Below are the work function and maximum atomic spin moment of 13 films that contain cobalt. None of these numbers comes from experiment. They were all calculated in VASP at the PBE level.

```
crystal          crystal structure                     film  work function (eV)  max. spin moment of an atom (μB)
CoNiSi2(110)                  Pmm2                    8.7 Å                4.89                               0.0
MnCoAs2(100)                Pmn2_1                    6.9 Å                4.64                               3.3
FeCo2Ni2(110)               I4/mmm                    3.5 Å                4.66                               2.9
Al2GaCo3(100)                    –   8 Å, Ga at the surface                4.43                               1.3
Co4Pd(010)                    Immm                    5.3 Å                4.64                               1.9
Al2CoPtRu2(110)               P4mm                    8.2 Å                4.82                               1.3
ZnCo(10-10)              NiAs type                    9.0 Å                4.46                               1.5
CoNiCu3(001)                     –  13 Å, Co at the surface                4.37                               1.8
TiV3Co3Si2(110)                  –  12 Å, Ti at the surface                4.11                               0.6
AlCo2Ni(100)                I4/mmm                    3.6 Å                4.46                               1.5
CoNiPd(100)                   I4mm                    5.3 Å                4.57                               2.0
Ti5Al3Co2(110)                   –  10 Å, Co at the surface                3.69                               0.7
Fe3Co2(0001)                  R-3m                   12.3 Å                4.38                               2.6
```

In this set, MnCoAs2(100) has the largest maximum atomic spin moment: 3.3 μB. CoNiSi2(110) lies at the other end, with 0.0 μB. Look at the work function and maximum atomic spin moment columns side by side. No clear trend appears in this set.